Listed here are 14 point defects in crystals that contain oxygen with their change in volume per atom and gap between filled and empty levels, all calculated at the PBE0 level using the unnamed plane-wave code.

```
crystal    crystal structure                      defect  change in volume (%)  gap between filled and empty levels (eV)
SrLu2O4                 Cmcm  Ca-doped, cell of 28 atoms                 -1.24                                     5.490
Cu2GeO4             I4_1/amd  Si-doped, cell of 28 atoms                 -0.83                                     3.992
CaTa4O11              P6_322  Nb-doped, cell of 32 atoms                 -0.02                                     5.707
SrRuTeO6                P312   N-doped, cell of 27 atoms                  0.46                                     2.510
LiLa2FeO6                R-3  Zr-doped, cell of 40 atoms                  0.54                                     3.108
In2O3                   R-3c                      25% Au                  0.75                                     2.290
GdTaO4                  C2/c   N-doped, cell of 24 atoms                  0.94                                     3.130
SrTiO3                I4/mcm  Mo-doped, cell of 40 atoms                  0.99                                     1.667
Ca2SiO4               I4/mmm   H-doped, cell of 35 atoms                  1.07                                     1.823
Y2CN2O2             P6_3/mmc  Si-doped, cell of 42 atoms                  1.80                                     4.028
LiC2O2                  C2/m   P-doped, cell of 50 atoms                  3.54                                     2.636
CaTiGeO5                C2/c  Pb-doped, cell of 32 atoms                  3.56                                     4.364
ZrO2                P4_2/nmc  Ba-doped, cell of 48 atoms                  3.72                                     6.210
Bi2SeO2               I4/mmm  Au-doped, cell of 25 atoms                  7.13                                     1.989
```

Across these crystals, the change in volume per atom shows no clear trend with the gap between filled and empty levels. At the top end, Ba-doped ZrO2 reaches a gap between filled and empty levels of 6.210 eV, and at the bottom end Mo-doped SrTiO3 has 1.667 eV.